## Lattice parameter a and elastic constant C13 of crystals of space group P3m1 that contain sulfur

For this report, 8 crystals of space group P3m1 that contain sulfur were studied. Their lattice parameter a and elastic constant C13, as calculated with r2SCAN in GPAW 26.7.0, are shown in the table.

```json
[
  {"crystal": "Pb4TeSeS2", "a (Å)": 5.12, "C13 (GPa)": 26.30},
  {"crystal": "Sn3TeSeS", "a (Å)": 4.27, "C13 (GPa)": 23.88},
  {"crystal": "ZnCdHgS3", "a (Å)": 4.04, "C13 (GPa)": 46.35},
  {"crystal": "Zn3HgSeS3", "a (Å)": 3.91, "C13 (GPa)": 43.90},
  {"crystal": "Cd3TeS2", "a (Å)": 4.30, "C13 (GPa)": 36.24},
  {"crystal": "ZnCdSeS", "a (Å)": 4.05, "C13 (GPa)": 41.95},
  {"crystal": "MgHg2S3", "a (Å)": 4.15, "C13 (GPa)": 41.64},
  {"crystal": "Cd4TeSeS2", "a (Å)": 4.32, "C13 (GPa)": 37.73}
]
```

In most cases, a crystal with a higher elastic constant C13 has a smaller lattice parameter a. An exception is Cd4TeSeS2: its elastic constant C13 is higher than that of Sn3TeSeS (37.73 GPa against 23.88 GPa), yet its lattice parameter a is larger (4.32 Å against 4.27 Å). If the table is split, the 4 crystals that contain tellurium give a mean lattice parameter a of 4.50 Å, and the remaining crystals give 4.04 Å.